Calculated formation energy and mean nearest-neighbour distance of crystals of space group Cmmm

For 17 crystals of space group Cmmm, the table gives formation energy and mean nearest-neighbour distance as calculated with PBEsol in GPAW. The mean atomic mass is not a calculated result but follows from the formula.

```json
[
  {"crystal": "VCoO4", "formation energy (eV/atom)": -1.737, "mean atomic mass (u)": 29, "mean nearest-neighbour distance (Å)": 1.87},
  {"crystal": "W2MoO9", "formation energy (eV/atom)": -2.071, "mean atomic mass (u)": 51, "mean nearest-neighbour distance (Å)": 1.90},
  {"crystal": "SrCu2O3", "formation energy (eV/atom)": -1.341, "mean atomic mass (u)": 44, "mean nearest-neighbour distance (Å)": 2.02},
  {"crystal": "SrZnH2F2", "formation energy (eV/atom)": -1.506, "mean atomic mass (u)": 32, "mean nearest-neighbour distance (Å)": 2.06},
  {"crystal": "ZrTi2NbN4", "formation energy (eV/atom)": -1.719, "mean atomic mass (u)": 42, "mean nearest-neighbour distance (Å)": 2.16},
  {"crystal": "NbSeO", "formation energy (eV/atom)": -1.552, "mean atomic mass (u)": 63, "mean nearest-neighbour distance (Å)": 2.21},
  {"crystal": "Zr3VC4", "formation energy (eV/atom)": -0.736, "mean atomic mass (u)": 47, "mean nearest-neighbour distance (Å)": 2.23},
  {"crystal": "Hf3TiC4", "formation energy (eV/atom)": -0.934, "mean atomic mass (u)": 79, "mean nearest-neighbour distance (Å)": 2.25},
  {"crystal": "NbCrS4", "formation energy (eV/atom)": -0.765, "mean atomic mass (u)": 46, "mean nearest-neighbour distance (Å)": 2.33},
  {"crystal": "HfMoS4", "formation energy (eV/atom)": -0.927, "mean atomic mass (u)": 67, "mean nearest-neighbour distance (Å)": 2.40},
  {"crystal": "Li6ICl5", "formation energy (eV/atom)": -1.761, "mean atomic mass (u)": 29, "mean nearest-neighbour distance (Å)": 2.52},
  {"crystal": "CdAuGe8", "formation energy (eV/atom)": 0.159, "mean atomic mass (u)": 89, "mean nearest-neighbour distance (Å)": 2.53},
  {"crystal": "YNi2Rh3", "formation energy (eV/atom)": -0.292, "mean atomic mass (u)": 86, "mean nearest-neighbour distance (Å)": 2.54},
  {"crystal": "NbMn", "formation energy (eV/atom)": 0.078, "mean atomic mass (u)": 74, "mean nearest-neighbour distance (Å)": 2.56},
  {"crystal": "CsRbPt3S4", "formation energy (eV/atom)": -0.763, "mean atomic mass (u)": 104, "mean nearest-neighbour distance (Å)": 2.63},
  {"crystal": "Mn3Zn2Ag", "formation energy (eV/atom)": 0.246, "mean atomic mass (u)": 67, "mean nearest-neighbour distance (Å)": 2.65},
  {"crystal": "In2Ag9Au", "formation energy (eV/atom)": -0.062, "mean atomic mass (u)": 116, "mean nearest-neighbour distance (Å)": 2.87}
]
```

Formation energy and mean nearest-neighbour distance tend to rise together, with a higher formation energy mostly paired with a larger mean nearest-neighbour distance. Exceptions exist. For SrCu2O3, the formation energy is -1.341 eV/atom and the mean nearest-neighbour distance 2.02 Å, for Li6ICl5 they are -1.761 eV/atom and 2.52 Å, so the formation energy of SrCu2O3 is higher while its mean nearest-neighbour distance is smaller.

VCoO4 and Li6ICl5 have nearly the same formation energy, -1.737 eV/atom and -1.761 eV/atom, but clearly different mean nearest-neighbour distances, 1.87 Å and 2.52 Å. The mean formation energy is -1.675 eV/atom among the 4 crystals that contain oxygen and -0.691 eV/atom among the rest. The formation energy is highest for Mn3Zn2Ag and lowest for W2MoO9, at 0.246 eV/atom and -2.071 eV/atom.